Electron affinity and minimum direct gap of films that contain silver

Calculated electron affinity and minimum direct gap of 9 films that contain silver are given below. Method: HISS. Program: the unnamed code. Structures: relaxed with HSE06 prior to these calculations.

<table>
<tr><th>crystal</th><th>crystal structure</th><th>film</th><th>electron affinity (eV)</th><th>minimum direct gap (eV)</th></tr>
<tr><td>AlAgO2(10-10)</td><td>P6_3/mmc</td><td>10.0 Å</td><td>3.06</td><td>4.24</td></tr>
<tr><td>Ag3AsS4(100)</td><td>Pmn2_1</td><td>3.9 Å</td><td>3.26</td><td>3.23</td></tr>
<tr><td>InAg2BS4(100)</td><td>I-4</td><td>11.1 Å</td><td>3.27</td><td>2.91</td></tr>
<tr><td>BeAg2SnS4(100)</td><td>I-4</td><td>14.1 Å</td><td>3.46</td><td>2.94</td></tr>
<tr><td>Ag2GeTeS2(100)</td><td>Imm2</td><td>4.1 Å</td><td>3.52</td><td>2.68</td></tr>
<tr><td>GaAg2BS4(100)</td><td>I-4</td><td>8.2 Å</td><td>3.63</td><td>3.15</td></tr>
<tr><td>AlAgHg2S4(100)</td><td>I-42m</td><td>5.8 Å</td><td>3.86</td><td>3.66</td></tr>
<tr><td>Ag2SiSe3(100)</td><td>Cmc2_1</td><td>18.0 Å</td><td>3.88</td><td>2.44</td></tr>
<tr><td>Ag2SeO4(001)</td><td>Fddd</td><td>12.5 Å</td><td>4.61</td><td>3.51</td></tr>
</table>

Minimum direct gap and electron affinity show no clear relation in this table. Ag2SeO4(001) has the largest electron affinity in the table (4.61 eV), AlAgO2(10-10) the smallest (3.06 eV).